## Point defects in crystals that contain silicon and their calculated outward shift of the neighbours and maximum shift of a host atom

Listed below are the outward shift of the neighbours and maximum shift of a host atom of 13 point defects in crystals that contain silicon, as calculated in VASP with PBEsol.

| crystal | crystal structure | defect | mean outward shift of neighbours (Å) | max. shift of a host atom (Å) |
|---|---|---|---|---|
| SiGeC | P3m1 | C-on-Ge antisite (next to 4 C), cell of 24 atoms | −0.365 | 0.39 |
| Si2GeO6 | C2 | Si-on-Ge antisite, cell of 36 atoms | −0.115 | 0.14 |
| Si7Sn | P3m1 | Si vacancy (site 7 of 7), cell of 31 atoms | −0.113 | 0.40 |
| TiSi | Cmmm | Ti vacancy, cell of 31 atoms | −0.059 | 0.14 |
| PtIrSi2 | P2_1/m | Ir vacancy, cell of 31 atoms | −0.054 | 0.15 |
| CoNi3Si8 | Pm-3m | Ni vacancy, cell of 23 atoms | −0.054 | 0.23 |
| CoSi | P2_13 | Si vacancy, cell of 31 atoms | −0.018 | 0.08 |
| NiSi | Pnma | Si vacancy, cell of 31 atoms | −0.007 | 0.10 |
| Ti3TaSi4 | Pmmm | Ti-on-Si antisite (site 1 of 2), cell of 32 atoms | −0.004 | 0.13 |
| TiTaSi2 | P-6m2 | Ta-on-Ti antisite, cell of 36 atoms | 0.020 | 0.03 |
| Si5Ge | Cm | Ge-on-Si antisite (site 5 of 10), cell of 36 atoms | 0.033 | 0.04 |
| SiC | P6_3mc | C vacancy (site 1 of 3), cell of 47 atoms | 0.036 | 0.06 |
| LaRhSi3 | I4mm | Rh-on-Si antisite (5-fold site), cell of 25 atoms | 0.038 | 0.06 |

A tendency can be observed for the outward shift of the neighbours to be smaller in crystals whose maximum shift of a host atom is larger, though not without exceptions. Compared with the Si-on-Ge antisite in Si2GeO6, the Ni vacancy in CoNi3Si8 has the larger maximum shift of a host atom (0.23 Å against 0.14 Å) and nevertheless the larger outward shift of the neighbours (−0.054 Å against −0.115 Å), contrary to the tendency. Averaged over the 3 crystals that contain germanium, the outward shift of the neighbours is −0.149 Å. For the others, the mean is −0.022 Å. Of the crystals in the table, the Rh-on-Si antisite in LaRhSi3 has the largest outward shift of the neighbours (0.038 Å) and the C-on-Ge antisite in SiGeC the smallest (−0.365 Å).